## Calculated density of states near the Fermi level and work function of films that contain carbon

In what follows, 16 films that contain carbon are compared by their density of states near the Fermi level and work function, all calculated with r2SCAN in VASP. All structures had first been relaxed with PBE.

| crystal | crystal structure | film | DOS within 0.2 eV of the Fermi level (states/eV per atom) | work function (eV) |
|---|---|---|---|---|
| V2CN(110) | P4/mmm | 10.3 Å | 0.680 | 4.12 |
| TiNbAlC(11-20) | P-6m2 | 4.6 Å | 0.587 | 3.74 |
| HfNbC2(001) | – | 9 Å, Hf at the surface | 0.260 | 3.50 |
| Ta2NbC3(010) | Immm | 6.7 Å | 0.354 | 3.50 |
| HfTi2CN2(110) | I4/mmm | 4.4 Å | 0.461 | 2.63 |
| Ti2SnC(11-20) | P6_3/mmc | 4.8 Å | 0.403 | 3.49 |
| Ti4CN(100) | Cmmm | 14.1 Å | 0.733 | 3.63 |
| HfTiSiC(010) | Pmc2_1 | 4.8 Å | 0.825 | 4.24 |
| ZrWC(11-20) | P3m1 | 6.3 Å | 0.545 | 3.22 |
| Nb5CN4(001) | I4/m | 4.4 Å | 0.375 | 3.02 |
| HfC(001) | rock salt | 7.0 Å | 0.142 | 3.87 |
| TaAlSiC(11-20) | R3m | 9.2 Å | 0.303 | 4.13 |
| ZrTa5C6(100) | C2/m | 4.8 Å | 0.589 | 4.13 |
| ZrTa2C3(001) | Immm | 14.5 Å | 0.288 | 4.23 |
| Si5Ge3C2(100) | I-4m2 | 5.4 Å | 0.371 | 5.11 |
| Hf6C5(110) | C2/m | 9.4 Å | 0.426 | 2.92 |

Across the table, the density of states near the Fermi level is highest for HfTiSiC(010) (0.825 states/eV per atom) and lowest for HfC(001) (0.142 states/eV per atom). In this table the work function and the density of states near the Fermi level show no clear relation. Although HfTiSiC(010) and ZrTa2C3(001) are almost alike in work function, at 4.24 eV and 4.23 eV, their densities of states near the Fermi level of 0.825 states/eV per atom and 0.288 states/eV per atom are clearly apart.